**Films that contain cadmium compared by surface energy, mean nearest-neighbour distance and work function**

For 13 films that contain cadmium we give the surface energy, mean nearest-neighbour distance and work function. All values were computed with PBE using GPAW 26.7.0.

| crystal | crystal structure | film | surface energy (J/m²) | mean nearest-neighbour distance (Å) | work function (eV) |
|---|---|---|---|---|---|
| In3Cd(0001) | P6_3/mmc | 10.8 Å | 0.296 | 3.292 | 3.82 |
| InCd(010) | Cmmm | 18.9 Å | 0.353 | 3.220 | 4.01 |
| CdAu3(111) | Cu3Au type | 7.3 Å | 0.617 | 2.971 | 4.82 |
| Ca2CdPd(010) | Amm2 | 8.3 Å | 0.608 | 2.873 | 2.81 |
| LiCd(111) | Fd-3m | 11.6 Å | 0.600 | 2.833 | 3.04 |
| LiCdAg2(110) | Heusler | 11.7 Å | 0.664 | 2.815 | 4.01 |
| ZrCdCu2(110) | Heusler | 4.5 Å | 1.283 | 2.745 | 4.20 |
| NaCdAu2Ge2(100) | Imm2 | 8.6 Å | 0.585 | 2.707 | 3.94 |
| CdCu2Sn(11-20) | P-6m2 | 6.3 Å | 0.736 | 2.577 | 4.31 |
| Li2CdSiGe2(11-20) | R3m | 6.5 Å | 0.438 | 2.574 | 3.98 |
| CdCu2(110) | I4/mmm | 10.9 Å | 0.973 | 2.569 | 4.48 |
| CdO(110) | rock salt | 15.2 Å | 1.154 | 2.328 | 4.96 |
| MgZn2CdO4(010) | Amm2 | 4.0 Å | 2.386 | 1.961 | 5.62 |

At 5.62 eV, the work function of MgZn2CdO4(010) is the largest in the table. That of Ca2CdPd(010), 2.81 eV, is the smallest. Crystals with a higher surface energy mostly have a larger work function as well.

Ca2CdPd(010) and InCd(010) go against this: Ca2CdPd(010) has the higher surface energy (0.608 J/m² against 0.353 J/m²), yet its work function is smaller (2.81 eV against 4.01 eV). The tendency also fails for ZrCdCu2(110) and CdAu3(111). Although ZrCdCu2(110) has the higher surface energy of the two (1.283 J/m², against 0.617 J/m² for CdAu3(111)), its work function is smaller: 4.20 eV as opposed to 4.82 eV. The surface energy hardly differs between CdAu3(111) and Ca2CdPd(010) (0.617 J/m², 0.608 J/m²), while the work function does: 4.82 eV against 2.81 eV.